This table holds calculated density of states near the Fermi level and Fermi velocity for 16 crystals of space group P4/mmm. The calculations used PBEsol and were run in FLEUR MaX-R8.1. Unlike the other columns, the mean atomic mass follows directly from the formula.

```
crystal  DOS within 0.2 eV of the Fermi level (states/eV per atom)  mean Fermi velocity (×10⁵ m/s)  mean atomic mass (u)
Ta2CoRu                                                       1.12                             2.8                   130
Co3Pd                                                         1.14                             3.0                    71
PdPt                                                          1.77                             3.5                   151
NiW                                                           0.91                             4.0                   121
ZrVC2                                                         0.47                             4.1                    42
TiTaW2                                                        1.19                             4.9                   149
NbSF2                                                         0.46                             5.0                    41
Tl2PBr                                                        0.42                             6.4                   130
HfMoC2                                                        0.40                             6.7                    75
ZrHfSiB                                                       0.39                             6.8                    77
HgCdTe2                                                       0.48                             6.8                   142
Al2CuIr                                                       0.27                             7.2                    77
NbMo3                                                         0.50                             7.3                    95
Ga2PBr                                                        0.34                             7.5                    63
CuAu3                                                         0.27                            10.1                   164
LiZn                                                          0.31                            10.7                    36
```

The density of states near the Fermi level and the Fermi velocity tend to move in opposite directions in this table. NbMo3 and Tl2PBr go against this tendency. NbMo3 has the higher density of states near the Fermi level of the two (0.50 states/eV per atom against 0.42 states/eV per atom). Yet its Fermi velocity is higher: 7.3 ×10⁵ m/s against 6.4 ×10⁵ m/s.